Maximum atomic spin moments of crystals of space group C2/m

The table below lists the maximum atomic spin moments of 10 crystals of space group C2/m, calculated with PBE in GPAW. The starting point for these calculations was a set of structures already relaxed with PBEsol. The mean atomic mass in the table is not a result of the calculations but follows directly from the formula.

| crystal | max. spin moment of an atom (μB) | mean atomic mass (u) |
|---|---|---|
| Co5Si3Ge2 | 0.509 | 52 |
| LiCo3O6 | 0.536 | 28 |
| WMoO5 | 0.610 | 51 |
| TiNb2VSe8 | 1.401 | 76 |
| TiTa2VSe8 | 1.515 | 91 |
| BaMoP2O8 | 1.612 | 35 |
| Co6Pd | 1.759 | 66 |
| TaFeSi2Pb2 | 2.378 | 118 |
| MnPd | 3.451 | 81 |
| MnSbSe2I | 4.160 | 92 |

The table suggests that the mean atomic mass generally follows the maximum atomic spin moment: crystals whose maximum atomic spin moment is larger mostly have a mean atomic mass that is higher too. The tendency does not hold for BaMoP2O8 and Co5Si3Ge2. With a larger maximum atomic spin moment (1.612 μB against 0.509 μB), BaMoP2O8 still has a lower mean atomic mass (35 u against 52 u). We see the same kind of departure in Co6Pd and TiTa2VSe8. Of the two, Co6Pd has the larger maximum atomic spin moment, with 1.759 μB against 1.515 μB for TiTa2VSe8, and yet the mean atomic mass of Co6Pd, 66 u, is lower than that of TiTa2VSe8, 91 u. If we separate out the 3 crystals that contain oxygen, their mean maximum atomic spin moment comes to 0.919 μB, compared with 2.168 μB for the others. Of the crystals in the table, MnSbSe2I has the largest maximum atomic spin moment, 4.160 μB, and Co5Si3Ge2 the smallest, 0.509 μB.